The table below lists mean nearest-neighbour distance and surface energy for 10 films with (110) faces, calculated with PET-MAD-S 1.6+D3(BJ) in UPET 0.3.1.

| crystal | crystal structure | film | mean nearest-neighbour distance (Å) | surface energy (J/m²) |
|---|---|---|---|---|
| RbK2Cl3(110) | I4/mmm | 12.7 Å | 3.12 | 0.2 |
| KCl(110) | rock salt | 13.5 Å | 3.07 | 0.4 |
| ZnTe(110) | zinc blende | 15.3 Å | 2.60 | 0.5 |
| GaAgSe2(110) | I-42d | 8.6 Å | 2.42 | 0.5 |
| BaO2(110) | I4/mmm | 13.3 Å | 1.87 | 0.6 |
| InP(110) | zinc blende | 12.6 Å | 2.52 | 0.9 |
| GaP(110) | zinc blende | 3.8 Å | 2.29 | 0.9 |
| LaSO(110) | Cmce | 5.4 Å | 2.15 | 1.1 |
| InAlN2(110) | I-42d | 5.0 Å | 1.88 | 2.2 |
| SrB6(110) | Pm-3m | 8.9 Å | 1.85 | 3.5 |

At the top of the mean nearest-neighbour distance range is RbK2Cl3(110) with 3.12 Å. At the bottom is SrB6(110) with 1.85 Å. In most pairs of crystals, the one with the larger mean nearest-neighbour distance has the lower surface energy. The tendency does not hold for LaSO(110) and BaO2(110). With mean nearest-neighbour distance values of 2.15 Å and 1.87 Å, the surface energy of LaSO(110) is higher: 1.1 J/m² against 0.6 J/m². For BaO2(110) and InAlN2(110), mean nearest-neighbour distance is nearly equal at 1.87 Å and 1.88 Å, while surface energy differs clearly, 0.6 J/m² against 2.2 J/m².